Density of states near the Fermi level, defect formation energy and maximum shift of a host atom for tantalum vacancies

Calculated values (PBEsol, the unnamed code) of the density of states near the Fermi level, defect formation energy and maximum shift of a host atom are listed for 13 tantalum vacancies.

```
crystal  crystal structure                                                      defect  DOS within 0.4 eV of the Fermi level (states/eV per atom)  defect formation energy (eV)  max. shift of a host atom (Å)
TaCo3           Cu3Au type                                Ta vacancy, cell of 31 atoms                                                       1.07                           3.7                          0.100
Ta4Co3              P6/mmm                 Ta vacancy (15-fold site), cell of 27 atoms                                                       1.07                           3.4                          0.135
TaCr2             P6_3/mmc                                Ta vacancy, cell of 35 atoms                                                       0.92                           4.9                          0.088
Ta2V3Mn               R-3m                                Ta vacancy, cell of 23 atoms                                                       0.91                           6.0                          0.074
TaMo                  Cmmm                                Ta vacancy, cell of 31 atoms                                                       0.75                           3.8                          0.092
Ta3WMo2               Amm2   Ta vacancy (next to 2 Mo, 4 Ta and 2 W), cell of 35 atoms                                                       0.74                           4.0                          0.106
Ta5Si3            P6_3/mcm                  Ta vacancy (8-fold site), cell of 31 atoms                                                       0.67                           2.0                          0.113
TaWMo                 I4mm                                Ta vacancy, cell of 26 atoms                                                       0.64                           5.0                          0.028
Ta2SiGe               Pmm2  Ta vacancy (next to 4 Ge, 2 Si and 6 Ta), cell of 31 atoms                                                       0.49                           2.3                          0.181
TaNbP2                  Cm                  Ta vacancy (site 1 of 3), cell of 35 atoms                                                       0.39                           4.7                          0.082
Ti4TaC4               I4/m                                Ta vacancy, cell of 35 atoms                                                       0.37                           5.0                          0.074
TiTaSi4               F222                                Ta vacancy, cell of 47 atoms                                                       0.31                           3.6                          0.202
Ta3B4                 Immm                  Ta vacancy (7-fold site), cell of 34 atoms                                                       0.21                           1.5                          0.077
```

Sorting by defect formation energy gives no clear order in the density of states near the Fermi level.